### Computed volume per atom, formation energy and maximum zone-centre phonon frequency without LO shift for crystals of three elements

Calculations with SIESTA 5.4.2 at the LDA level yielded the volume per atom, formation energy and maximum zone-centre phonon frequency without LO shift reported below for 21 crystals of three elements.

| crystal | volume per atom (Å³) | formation energy (eV/atom) | max. phonon at Γ, no LO shift (cm⁻¹) |
|---|---|---|---|
| AlSiSe (R-3m) | 23.0 | −0.5004 | 506.4 |
| CdSnO3 (R-3) | 12.7 | −1.8259 | 612.4 |
| ZrWC2 (P4/mmm) | 11.1 | −0.4201 | 716.3 |
| Pt2Bi2Te5 (P-3m1) | 26.6 | −0.1579 | 164.9 |
| NaLiTe2 (P6_3/mmc) | 26.3 | −0.6972 | 247.5 |
| Ag2PdH4 (I4/mmm) | 9.8 | 0.0100 | 1659.1 |
| Na6BiSb (P-6m2) | 28.1 | −0.4577 | 204.3 |
| ScAlN2 (P4/mmm) | 9.7 | −2.0352 | 654.3 |
| Pd2NCl (P-4m2) | 14.5 | −0.1671 | 741.4 |
| Li3TaS4 (P-43m) | 25.9 | −1.2328 | 482.1 |
| MgHgO2 (P3m1) | 13.9 | −1.8477 | 603.9 |
| ZnHgS2 (P6_3mc) | 21.9 | −0.5120 | 345.1 |
| LiSbTe2 (R-3m) | 27.1 | −0.4620 | 226.7 |
| Ga2SeO2 (I4/mmm) | 13.1 | −1.2573 | 651.8 |
| In2Pb2Se5 (P-3m1) | 25.8 | −0.5321 | 189.0 |
| YSc2N3 (P-3m1) | 11.9 | −2.4532 | 627.6 |
| Zn2PF (P-6m2) | 16.0 | −0.8819 | 402.1 |
| TiVN2 (P-3m1) | 8.9 | −1.9213 | 628.8 |
| NaLiCl2 (P4/mmm) | 18.4 | −2.0505 | 266.3 |
| NaTaSe3 (R3c) | 23.2 | −0.7345 | 287.1 |
| ScPtSb (half-Heusler) | 20.6 | −1.1740 | 227.5 |

A smaller volume per atom is mostly found in crystals whose maximum zone-centre phonon frequency without LO shift is higher. This trend does not hold for every pair, however. Of Li3TaS4 and ScPtSb, Li3TaS4 has the higher maximum zone-centre phonon frequency without LO shift (482.1 cm⁻¹ against 227.5 cm⁻¹), yet its volume per atom (25.9 Å³) is larger than that of ScPtSb (20.6 Å³).